Computed volume per atom, Fermi velocity and density for crystals that contain boron

The following 14 crystals that contain boron are shown with volume per atom, Fermi velocity and density. The calculations used r2SCAN and were run in VASP.

| crystal | structure | volume per atom (Å³) | mean Fermi velocity (×10⁵ m/s) | density (g/cm³) |
|---|---|---|---|---|
| NiB | NiAs type | 8.400 | 4.4 | 6.870 |
| TaB2 | P6/mmm | 9.142 | 9.0 | 12.265 |
| WBC | P-6m2 | 9.153 | 5.8 | 12.498 |
| BSbN2 | P-4m2 | 10.373 | 4.3 | 6.426 |
| BSbN2 | R3m | 10.640 | 5.2 | 6.265 |
| PtB | P6_3/mmc | 11.267 | 6.3 | 15.172 |
| ZrBeB | P-6m2 | 11.751 | 6.4 | 5.231 |
| HoB2 | P6/mmm | 11.857 | 5.7 | 8.709 |
| BAs | rock salt | 12.174 | 13.0 | 5.847 |
| B2SbN | R3m | 12.204 | 4.2 | 5.354 |
| GaBAsN | Pmm2 | 13.588 | 5.4 | 5.177 |
| HfWB | P3m1 | 14.682 | 3.4 | 14.067 |
| InBSbP | Pmm2 | 21.492 | 6.9 | 5.377 |
| InBSb2 | R3m | 26.287 | 4.4 | 5.830 |

At 13.0 ×10⁵ m/s, the Fermi velocity of BAs is the highest here. The Fermi velocity of HfWB, 3.4 ×10⁵ m/s, is the lowest. In this table, the volume per atom does not clearly track the Fermi velocity. BAs and B2SbN nearly match in volume per atom, at 12.174 Å³ and 12.204 Å³. They differ clearly in Fermi velocity, at 13.0 ×10⁵ m/s and 4.2 ×10⁵ m/s.